Table of band gaps for crystals that contain sulfur

For 9 crystals that contain sulfur, the band gaps were calculated with TPSS in VASP and are given in the table. The geometries used here come from an earlier relaxation with PBE. The mean atomic mass is fixed by the formula of each crystal.

```
crystal,structure,band gap (eV),mean atomic mass (u)
Hg2SeS,P3m1,0.00,128
EuS,rock salt,0.00,92
Zr2InS3,P-3m1,0.00,66
Hg4SeS3,P3m1,0.00,122
Cd4SeS3,P3m1,0.88,78
Cd2SeS,P-4m2,0.91,84
Zn4SeS3,P3m1,1.63,55
CsYSO,Pmm2,1.82,67
ZnS,R3m,2.24,49
```

As a tendency, the band gap and the mean atomic mass move in opposite directions. The tendency does not hold for Cd2SeS and Zr2InS3. Although Cd2SeS has a larger band gap, 0.91 eV against 0.00 eV, its mean atomic mass of 84 u is higher than the 66 u of Zr2InS3. Down the group, Zn4SeS3 1.63 eV, Cd4SeS3 0.88 eV, Hg4SeS3 0.00 eV, the band gap decreases at every step.